This page gathers effective hole mass and band gap for 6 crystals that contain carbon. None of these numbers are measured. They come from r2SCAN+rVV10 calculations run in the unnamed code. We did not relax the structures with the same method. They had already been relaxed with PBEsol. The mean atomic mass in the table is not a calculated result. It follows directly from the formula.

| crystal | structure | mean atomic mass (u) | hole mass (mₑ) | band gap (eV) |
|---|---|---|---|---|
| Ge4PbC5 | R3m | 56 | 0.412 | 0.932 |
| Si2Ge2PbC5 | R3m | 47 | 0.481 | 0.360 |
| Si3GePbC5 | R3m | 42 | 0.571 | 0.375 |
| HfSi4CN8 | Pm | 30 | 1.231 | 2.028 |
| MnCdC2O6 | R-3 | 29 | 3.613 | 2.518 |
| MnCoC2O6 | R-3 | 23 | 3.601 | 1.176 |

Crystals with a larger effective hole mass tend to have a larger band gap as well, though not in every case. Not every pair follows this. For Si2Ge2PbC5 the effective hole mass is 0.481 mₑ and the band gap is 0.360 eV. For Ge4PbC5 they are 0.412 mₑ and 0.932 eV. So the larger effective hole mass here comes with the smaller band gap. The effective hole mass of MnCdC2O6 (3.613 mₑ) is very close to that of MnCoC2O6 (3.601 mₑ). Their band gap, 2.518 eV and 1.176 eV, is clearly different. Among these crystals, MnCdC2O6 has the largest band gap (2.518 eV) and Si2Ge2PbC5 the smallest (0.360 eV). Averaged over the 3 crystals that contain lead, the band gap is 0.556 eV, compared with 1.907 eV for the rest.